# Computed electron affinity, ionisation energy and band gap of films with (100) faces that contain sulfur

For 7 films with (100) faces that contain sulfur, we calculated electron affinity, ionisation energy and band gap with LDA as implemented in VASP, and the results are collected below. The crystal structures had been relaxed beforehand, using HSE06.

\begin{tabular}{lrrrrr}
\hline
crystal & crystal structure & film & electron affinity (eV) & ionisation energy (eV) & band gap (eV) \\
\hline
K2S3(100) & Cmc2\_1 & 14.3 Å & 3.5 & 4.81 & 1.3 \\
Cu2SiS3(100) & Cmc2\_1 & 16.2 Å & 3.8 & 5.36 & 1.6 \\
AlCu2BS4(100) & I-4 & 7.6 Å & 4.5 & 5.68 & 1.2 \\
Sr2ZnCu2S2O2(100) & I4/mmm & 7.9 Å & 3.9 & 4.47 & 0.6 \\
SrS3(100) & Aea2 & 13.5 Å & 3.6 & 4.62 & 1.0 \\
Mg2AlAgS4(100) & I-42m & 14.2 Å & 5.1 & 6.42 & 1.3 \\
Ag3AsS4(100) & Pmn2\_1 & 15.5 Å & 5.0 & 5.96 & 1.0 \\
\hline
\end{tabular}

For the ionisation energy, the extremes are Mg2AlAgS4(100) (6.42 eV) and Sr2ZnCu2S2O2(100) (4.47 eV). If you compare crystals two at a time, the one with the larger electron affinity mostly also has the higher ionisation energy. The tendency does not hold for Sr2ZnCu2S2O2(100) and K2S3(100). The electron affinity is 3.9 eV for Sr2ZnCu2S2O2(100) and 3.5 eV for K2S3(100), while the ionisation energy is 4.47 eV and 4.81 eV respectively, so the ionisation energy of Sr2ZnCu2S2O2(100) is lower.